## Maximum gap near the Fermi level and maximum atomic spin moment of point defects in crystals that contain fluorine from calculation

We calculated the maximum gap near the Fermi level and maximum atomic spin moment of 9 point defects in crystals that contain fluorine with r2SCAN+rVV10 as implemented in the unnamed plane-wave code, and the table that follows reports the values obtained. The crystal structures were taken from an earlier relaxation with PBEsol.

| crystal | crystal structure | defect | max. gap near the Fermi level (eV) | max. spin moment of an atom (μB) |
|---|---|---|---|---|
| Nb2Ag2N3F3 | C2 | 25% Co | 0.64 | 1.8 |
| Fe2TeSO8F2 | C2 | Mg-doped, cell of 28 atoms | 0.68 | 3.9 |
| Na4CuPdF8 | P-1 | F vacancy (site 3 of 4), cell of 27 atoms | 0.91 | 0.8 |
| MnNiF4 | Cmmm | F vacancy (next to 1 Mn and 2 Ni), cell of 23 atoms | 0.96 | 4.1 |
| K2MnF4 | I4/mmm | H interstitial, cell of 29 atoms | 1.29 | 4.2 |
| BaSrIClF2 | Pm | 25% Te | 2.91 | 0.6 |
| PbClF | Pmmn | Cl vacancy, −2% biaxial strain in the (100) plane, cell of 23 atoms | 3.18 | 0.0 |
| KBe2BO3F2 | R32 | F vacancy, cell of 35 atoms | 4.91 | 0.1 |
| RbKAl2F8 | Cmmm | F vacancy (site 1 of 3), cell of 23 atoms | 5.34 | 0.1 |

On the whole, the maximum atomic spin moment is smaller where the maximum gap near the Fermi level is larger, even if not every pair of crystals follows this pattern. An exception to the trend appears when the H interstitial in K2MnF4 is compared with Nb2Ag2N3F3 with 25% Co. The maximum gap near the Fermi level of the H interstitial in K2MnF4, 1.29 eV, is larger than that of Nb2Ag2N3F3 with 25% Co, 0.64 eV, and still its maximum atomic spin moment is larger, 4.2 μB against 1.8 μB. The 3 crystals that contain potassium have a mean maximum gap near the Fermi level of 3.85 eV, while the remaining crystals average 1.55 eV. The maximum gap near the Fermi level spans a range from 0.64 eV for Nb2Ag2N3F3 with 25% Co up to 5.34 eV for the F vacancy in RbKAl2F8.